Computed volume per atom and density of crystals of space group P6/mmm that contain bromine

Using PBE in VASP, we calculated the volume per atom and density of 8 crystals of space group P6/mmm that contain bromine, which the table below summarizes. No calculation enters the mean atomic mass, which is fixed by the chemical formula.

```json
[
  {"crystal": "B2Br", "mean atomic mass (u)": 33.8, "volume per atom (Å³)": 14.11, "density (g/cm³)": 3.983},
  {"crystal": "ZrBr3", "mean atomic mass (u)": 82.7, "volume per atom (Å³)": 29.86, "density (g/cm³)": 4.601},
  {"crystal": "RuBr4", "mean atomic mass (u)": 84.1, "volume per atom (Å³)": 29.17, "density (g/cm³)": 4.790},
  {"crystal": "CoBr", "mean atomic mass (u)": 69.4, "volume per atom (Å³)": 21.09, "density (g/cm³)": 5.466},
  {"crystal": "SbBr", "mean atomic mass (u)": 100.8, "volume per atom (Å³)": 30.08, "density (g/cm³)": 5.566},
  {"crystal": "Zr2Br", "mean atomic mass (u)": 87.5, "volume per atom (Å³)": 23.24, "density (g/cm³)": 6.249},
  {"crystal": "Er5Br", "mean atomic mass (u)": 152.7, "volume per atom (Å³)": 30.98, "density (g/cm³)": 8.185},
  {"crystal": "Ta3Br2", "mean atomic mass (u)": 140.5, "volume per atom (Å³)": 25.81, "density (g/cm³)": 9.041}
]
```

- The largest volume per atom in the set belongs to Er5Br, at 30.98 Å³, while B2Br has the smallest volume per atom, at 14.11 Å³.
- Crystals with a larger volume per atom tend to have a higher mean atomic mass as well.
- Compared with Zr2Br, ZrBr3 has a larger volume per atom (29.86 Å³ against 23.24 Å³) but a lower mean atomic mass (82.7 u against 87.5 u), contrary to the trend.